## Computed surface energy and mean nearest-neighbour distance for a set of films that contain niobium

For 9 films that contain niobium, the surface energy and mean nearest-neighbour distance were calculated with SevenNet-l3i5, using SevenNet 0.13.0. The results are gathered in the table below.

| crystal | crystal structure | film | surface energy (J/m²) | mean nearest-neighbour distance (Å) |
|---|---|---|---|---|
| Nb3Te4(0001) | P6_3/m | 5.4 Å | 0.6 | 2.766 |
| NbMo(100) | Cmmm | 11.3 Å | 2.5 | 2.718 |
| Ta2NbSi6(001) | C222 | 19.7 Å | 1.7 | 2.592 |
| LiNbS3(11-20) | R3c | 6.3 Å | 0.2 | 2.338 |
| TaNbB2(010) | Amm2 | 6.5 Å | 3.6 | 2.125 |
| TaNbN2(100) | Imm2 | 5.9 Å | 2.8 | 2.117 |
| TiNbC(11-20) | P3m1 | 4.6 Å | 2.5 | 2.066 |
| TiNbN2(11-20) | P3m1 | 8.0 Å | 1.2 | 1.961 |
| NbAlO4(010) | P2_12_12 | 9.9 Å | 1.0 | 1.877 |

The surface energy of TaNbB2(010), 3.6 J/m², is the highest in the table, while that of LiNbS3(11-20), 0.2 J/m², is the lowest. In this table the surface energy and the mean nearest-neighbour distance show no clear relation to each other.